For 13 crystals of space group P2 I calculated the formation energy, band gap and lattice parameter a with PBE+D3(BJ) in VASP. The results are in the table that follows.

| crystal | formation energy (eV/atom) | band gap (eV) | a (Å) |
|---|---|---|---|
| ZrHfI8 | -1.245 | 1.8 | 7.0037 |
| HfTiI8 | -1.144 | 1.0 | 6.8891 |
| ZrHfBr8 | -1.640 | 2.8 | 6.5209 |
| HfTiBr8 | -1.519 | 1.7 | 6.3925 |
| YTaBr4Cl4 | -1.627 | 1.4 | 6.3764 |
| ZrHfBr4Cl4 | -1.787 | 2.9 | 6.3378 |
| LuTaCl8 | -1.758 | 1.9 | 6.1910 |
| TiBr3Cl | -1.459 | 1.7 | 6.0968 |
| HfTiCl8 | -1.802 | 2.4 | 6.0500 |
| ScTa2BiSe8 | -0.801 | 0.3 | 5.9218 |
| ZrTiSn2S8 | -0.963 | 0.3 | 5.7413 |
| TaGaCl8 | -1.333 | 2.8 | 5.6937 |
| HfTiF8 | -3.480 | 4.6 | 5.0813 |

Of all entries, ScTa2BiSe8 shows the highest formation energy (-0.801 eV/atom), while HfTiF8 shows the lowest formation energy (-3.480 eV/atom). I see a tendency for the formation energy to run against the band gap: where the band gap is larger, the formation energy is mostly lower. I find that ZrHfI8 and YTaBr4Cl4 break the tendency. ZrHfI8 has the larger band gap (1.8 eV to 1.4 eV), while its formation energy, -1.245 eV/atom, is higher than that of YTaBr4Cl4, -1.627 eV/atom.